Calculated minimum direct gaps across crystals that contain antimony

Using HSEsol in VASP, we calculated the minimum direct gaps of 16 crystals that contain antimony, and the results are listed below. The geometries come from an earlier relaxation with PBE+D3(BJ). The mean atomic mass is not a calculated result. It follows directly from the formula. Whether every one of these crystals can be synthesised is not something these calculations answer, and a few are purely hypothetical.

| crystal | structure | mean atomic mass (u) | minimum direct gap (eV) |
|---|---|---|---|
| Sb2TeSe2 | R-3m | 106 | 0.4 |
| BiSbS3 | Cm | 85 | 0.7 |
| AuSbO2 | P4mm | 88 | 1.6 |
| InSb3Te3Se3 | Cm | 110 | 0.6 |
| CuBiSbCl | P3m1 | 107 | 1.4 |
| Sb2Se3 | Pnma | 96 | 1.2 |
| CuSbBr2F2 | Pmn2_1 | 64 | 2.1 |
| Bi3SbSe6 | R3m | 122 | 0.4 |
| BiSbTeSe2 | C2/m | 123 | 0.5 |
| BiSbTe2Se | R3m | 133 | 0.4 |
| Bi3SbTe6 | R3m | 151 | 0.4 |
| ScSbTe2Se | R3m | 100 | 1.1 |
| BiSbS3 | C2/m | 85 | 1.0 |
| Bi3SbS6 | R3m | 94 | 0.8 |
| BiSbTe3 | P2_1/m | 143 | 0.3 |
| BiSb3Te6 | Pm | 134 | 0.2 |

Of all entries, CuSbBr2F2 has the largest minimum direct gap at 2.1 eV, and BiSb3Te6 has the smallest minimum direct gap at 0.2 eV. There is a general tendency for the mean atomic mass to be lower in crystals whose minimum direct gap is larger. Counterexample: CuBiSbCl, minimum direct gap 1.4 eV, mean atomic mass 107 u, against BiSbS3 (Cm), minimum direct gap 0.7 eV, mean atomic mass 85 u. The minimum direct gap is larger for CuBiSbCl, the mean atomic mass higher. On average, the minimum direct gap is 0.5 eV for the 8 crystals that contain tellurium, and 1.1 eV for the others.